Comparing shear modulus and elastic constant C12 in crystals of three elements

Here we look at 7 crystals of three elements. For each one, the table gives the shear modulus and elastic constant C12, calculated with PBEsol using the unnamed plane-wave code.

| crystal | structure | shear modulus (GPa) | C12 (GPa) |
|---|---|---|---|
| ZnCN2 | R-3m | 33 | 70.56 |
| Ge2Pb3C | P3m1 | 20 | 37.05 |
| Al4Ni5Cu | P4/mmm | 60 | 177.84 |
| Pb6As3P | R-3m | 11 | 35.83 |
| ThNCl | P4/nmm | 47 | 61.12 |
| TaSi3C4 | P3m1 | 118 | 115.33 |
| ZnMoN2 | P6_3/mmc | 114 | 201.24 |

In this table, a higher shear modulus mostly comes with a higher elastic constant C12. We should read this as a tendency, since not every pair of crystals follows it. One exception is given by ThNCl and ZnCN2, with values of shear modulus of 47 GPa and 33 GPa and values of elastic constant C12 of 61.12 GPa and 70.56 GPa. Here the crystal with the higher shear modulus, ThNCl, has the lower elastic constant C12.